### Table of elastic constant C11 and Debye temperature for crystals of space group P-4m2

For 15 crystals of space group P-4m2, the elastic constant C11 and Debye temperature were calculated with LDA in SIESTA 5.4.2 and are given in the table.

| crystal | C11 (GPa) | elastic Debye temperature (K) |
|---|---|---|
| B2AsN | 462 | 950 |
| B2AsP | 363 | 820 |
| GaInN2 | 283 | 458 |
| Pt2NCl | 234 | 161 |
| LiAgGeN2 | 215 | 444 |
| ZnCdO2 | 186 | 270 |
| Ge3C | 184 | 445 |
| Ga2AsP | 154 | 383 |
| Al2AsP | 147 | 448 |
| In2AsP | 113 | 269 |
| Ge3Pb | 97 | 232 |
| MgHgSe2 | 82 | 163 |
| In2BiAs | 75 | 176 |
| In2BiSb | 70 | 168 |
| GeSnPb2 | 67 | 156 |

Where the elastic constant C11 is higher, the Debye temperature is usually higher too. An exception is Pt2NCl: its elastic constant C11 is higher than that of Al2AsP (234 GPa against 147 GPa), yet its Debye temperature is lower (161 K against 448 K).